Table of minimum direct gaps, calculated with WC in FLEUR, covering 8 crystals with the zinc-blende structure. The crystal structures used here come from relaxations done with r2SCAN. Mean atomic masses were taken from the formulae and are not outputs of the runs.

| crystal | mean atomic mass (u) | minimum direct gap (eV) |
|---|---|---|
| AlN | 20.5 | 4.139 |
| BeS | 20.5 | 5.538 |
| ZnO | 40.7 | 0.594 |
| GeC | 42.3 | 3.356 |
| ZrC | 51.6 | 0.483 |
| CdSe | 95.7 | 0.395 |
| ZnTe | 96.5 | 1.095 |
| CdTe | 120.0 | 0.554 |

Range of minimum direct gap: from 0.395 eV for CdSe up to 5.538 eV for BeS. Where the mean atomic mass is higher, the minimum direct gap tends to be smaller. ZnTe goes against this: its mean atomic mass is higher than that of ZrC (96.5 u against 51.6 u), yet its minimum direct gap of 1.095 eV is larger than the 0.483 eV of ZrC.